Minimum direct gaps for a set of crystals of space group P4/nmm

The table lists the minimum direct gaps of 6 crystals of space group P4/nmm, calculated with PBEsol in GPAW with local orbitals. The mean atomic mass is not a calculated result but follows from the formula.

```json
[
  {"crystal": "LiBeP", "minimum direct gap (eV)": 1.7, "mean atomic mass (u)": 15.64},
  {"crystal": "LiBeAs", "minimum direct gap (eV)": 1.4, "mean atomic mass (u)": 30.29},
  {"crystal": "NaMgAs", "minimum direct gap (eV)": 1.0, "mean atomic mass (u)": 40.74},
  {"crystal": "LiBeSb", "minimum direct gap (eV)": 0.7, "mean atomic mass (u)": 45.90},
  {"crystal": "NaMnAs", "minimum direct gap (eV)": 0.4, "mean atomic mass (u)": 50.95},
  {"crystal": "NaZnAs", "minimum direct gap (eV)": 0.4, "mean atomic mass (u)": 54.43}
]
```

Across the table, the mean atomic mass generally falls as the minimum direct gap rises.